Density of states near the Fermi level, volume per atom and density across crystals of space group Cmmm

The table below lists the density of states near the Fermi level, volume per atom and density of 16 crystals of space group Cmmm, all calculated with LDA in GPAW 26.7.0.

```
crystal  DOS within 0.2 eV of the Fermi level (states/eV per atom)  volume per atom (Å³)  density (g/cm³)
TaRu                                                         0.867                15.148             15.5
NbW                                                          0.565                16.032             14.3
TaMo3                                                        0.469                15.488             12.6
CoPt3O6                                                      0.298                10.571             11.6
TaSi                                                         0.411                15.096             11.5
CoRu                                                         1.699                11.997             11.1
NbRu                                                         1.020                15.101             10.7
NiCu3                                                        0.509                10.680              9.7
NbSi                                                         0.514                15.140              6.6
ZrSi                                                         0.456                17.062              5.8
Al7Ir                                                        0.321                14.770              5.4
VSi                                                          0.714                12.382              5.3
VMnO4                                                        0.509                 9.035              5.2
Al2Co                                                        0.411                12.216              5.1
VCoS4                                                        0.636                15.331              4.3
Al7Ag                                                        0.326                15.902              3.9
```

The density of states near the Fermi level is highest for CoRu (1.699 states/eV per atom) and lowest for CoPt3O6 (0.298 states/eV per atom). In this table there is no clear relation between density and density of states near the Fermi level.